# Summary of electron affinity, surface energy and band gap for films that contain arsenic

We calculated the electron affinity, surface energy and band gap of 10 films that contain arsenic with LDA, using VASP 6.6.1, and the results are given below.

```
crystal          crystal structure    film  electron affinity (eV)  surface energy (J/m²)  band gap (eV)
ZnGeAs2(110)                 I-42d   7.9 Å                   4.799                   0.80            0.3
AlIn3As4(010)                   Cm   6.3 Å                   4.928                   0.73            0.3
In3AsP2(100)                  Imm2   6.3 Å                   4.885                   0.77            0.4
Ga3Sb2As(100)                I-4m2   8.4 Å                   4.350                   0.67            0.4
AlIn2Sb2As(010)               Imm2  13.2 Å                   4.300                   0.54            0.5
GaInAsN(11-20)                 R3m   7.4 Å                   4.708                   0.77            0.5
Ga3AlAs4(010)                   Cm   6.0 Å                   4.769                   0.79            0.8
Al3GaSbAs3(010)                 Cm   8.1 Å                   4.436                   0.79            0.9
AlIn2SbAs2(010)               Imm2   4.3 Å                   3.985                   0.57            0.9
GaBSbAs(11-20)                 R3m   3.8 Å                   4.303                   0.77            1.1
```

AlIn3As4(010) had the largest electron affinity, 4.928 eV, and AlIn2SbAs2(010) the smallest, 3.985 eV. A larger band gap tended to go with a smaller electron affinity. One exception was Ga3AlAs4(010): its band gap was larger than that of Ga3Sb2As(100) (0.8 eV against 0.4 eV), yet its electron affinity was larger (4.769 eV against 4.350 eV). For the crystals that contain antimony, 5 in all, the mean electron affinity came to 4.275 eV. The others averaged 4.818 eV.